## Calculated volume per atom and formation energy of crystals that contain magnesium

Using UPET 0.3.1 at the PET-OMat-S level, we obtain the volume per atom and formation energy of 6 crystals that contain magnesium, listed in the table.

```
crystal,structure,volume per atom (Å³),formation energy (eV/atom)
MgCdTe2,I-42d,35.4,-0.6717
MgMnTe2,P3m1,33.4,-0.4896
MgCd3Ge2,Pn-3m,23.6,0.0217
Mg3S2,R32,21.2,-0.6629
MgAl,Fd-3m,19.5,0.0747
Mg2CdH6,Fm-3m,9.5,0.3750
```

The largest value of the volume per atom belongs to MgCdTe2 (35.4 Å³) and the smallest to Mg2CdH6 (9.5 Å³). The table shows a tendency for the volume per atom to decrease as the formation energy increases. MgMnTe2 departs from this tendency. Its formation energy is higher than that of Mg3S2 (-0.4896 eV/atom against -0.6629 eV/atom), but its volume per atom is larger (33.4 Å³ against 21.2 Å³). MgCdTe2 and Mg3S2 have nearly the same formation energy (-0.6717 eV/atom and -0.6629 eV/atom), but clearly different values of the volume per atom (35.4 Å³ and 21.2 Å³).